For 7 films with (10-10) faces, the electron affinity, ionisation energy and band gap were computed with PBE in GPAW. The table shows them.

| crystal | crystal structure | film | electron affinity (eV) | ionisation energy (eV) | band gap (eV) |
|---|---|---|---|---|---|
| Hg2SeS(10-10) | P6_3mc | 3.8 Å | 4.827 | 5.42 | 0.59 |
| PbS(10-10) | P6_3mc | 14.2 Å | 4.226 | 4.84 | 0.62 |
| MgCd2Se3(10-10) | P6_3mc | 7.5 Å | 4.215 | 5.82 | 1.61 |
| VGaC2(10-10) | P6_3mc | 8.6 Å | 3.604 | 3.83 | 0.22 |
| Mg2Zn3SnSe3S3(10-10) | P31m | 6.0 Å | 3.597 | 4.96 | 1.37 |
| MgTe(10-10) | – | 12 Å, Te at the surface | 3.383 | 5.82 | 2.44 |
| BN(10-10) | wurtzite | 19.9 Å | 2.599 | 6.41 | 3.81 |

The band gap and the electron affinity mostly run opposite: where the band gap is larger, the electron affinity tends to be smaller. Not every pair follows the tendency. PbS(10-10) has a larger band gap than VGaC2(10-10) (0.62 eV against 0.22 eV), yet its electron affinity of 4.226 eV is larger than the 3.604 eV of VGaC2(10-10). The mean electron affinity is 4.217 eV for the 3 crystals that contain sulfur and 3.450 eV for the remainder. The electron affinity ranges from 2.599 eV for BN(10-10) to 4.827 eV for Hg2SeS(10-10).